## Mean nearest-neighbour distance and density for a set of crystals of space group Pm

We calculate the mean nearest-neighbour distance and density of 12 crystals of space group Pm. We use PBEsol and run the calculations in GPAW. The table below shows the results. Mean atomic mass is a property of the formula. It is not an output of the calculations.

| crystal | mean nearest-neighbour distance (Å) | mean atomic mass (u) | density (g/cm³) |
|---|---|---|---|
| Si10GeSn | 2.3751 | 39.35 | 3.07 |
| CsSrBr2Cl | 3.0406 | 83.16 | 3.51 |
| ZnAl2GeN4 | 1.8766 | 31.00 | 4.68 |
| Mo2Sn2N5F5 | 1.9212 | 42.45 | 4.83 |
| SiGe15 | 2.4456 | 69.85 | 5.10 |
| HfSi3Ge2N8 | 1.7855 | 37.15 | 5.11 |
| Ge5Sn3 | 2.5649 | 89.91 | 5.51 |
| ZrTiPd2Si4 | 2.4487 | 58.03 | 6.24 |
| NbZn2BiN4 | 1.9958 | 61.08 | 7.77 |
| HfTiSiGe | 2.5494 | 81.77 | 8.33 |
| ZrPt3Si3Ge | 2.4858 | 104.17 | 10.94 |
| MnW3B8 | 1.9012 | 57.74 | 10.97 |

At the top of the mean nearest-neighbour distance scale stands CsSrBr2Cl, with 3.0406 Å. At the bottom stands HfSi3Ge2N8, with 1.7855 Å. Crystals with a higher mean atomic mass mostly have a larger mean nearest-neighbour distance as well. An exception is ZrPt3Si3Ge against CsSrBr2Cl. Its mean atomic mass is higher (104.17 u against 83.16 u), yet its mean nearest-neighbour distance is smaller (2.4858 Å against 3.0406 Å).